The table below lists the band gaps of 14 crystals that contain indium, calculated with GLLB-SC in GPAW. Prior to these calculations, the geometries were relaxed using another method, r2SCAN. No calculation is needed for the mean atomic mass, which is fixed by the formula of each crystal.

```
crystal     structure  band gap (eV)  mean atomic mass (u)
Li3InF6         Fm-3m            9.7                    25
InF3             R-3c            7.9                    43
ScGa2InO6          R3            5.0                    40
Zn2GaIn3O8       R-3m            3.3                    48
Al2GaInN4        Amm2            3.0                    37
InAlN2         Pca2_1            2.8                    42
ScInCu2O4        C2/m            2.7                    44
Al3InAs4        P-43m            2.4                    62
InCl        CsCl type            2.3                    75
YScIn2N4         P3m1            1.8                    52
Ga2InP3          P3m1            1.8                    58
GaInAsP          Pmm2            0.8                    73
In3AsP2          P3m1            0.7                    80
In3Ru        P4_2/mnm            0.5                   111
```

Mean atomic mass and band gap run roughly against each other: the crystals with a higher mean atomic mass mostly have a smaller band gap. Exceptions exist, such as InF3 compared with Al2GaInN4. The mean atomic mass of InF3 (43 u) is higher than that of Al2GaInN4 (37 u), but its band gap (7.9 eV) is larger than 3.0 eV. The smallest band gap is obtained for In3Ru (0.5 eV) and the largest band gap for Li3InF6 (9.7 eV).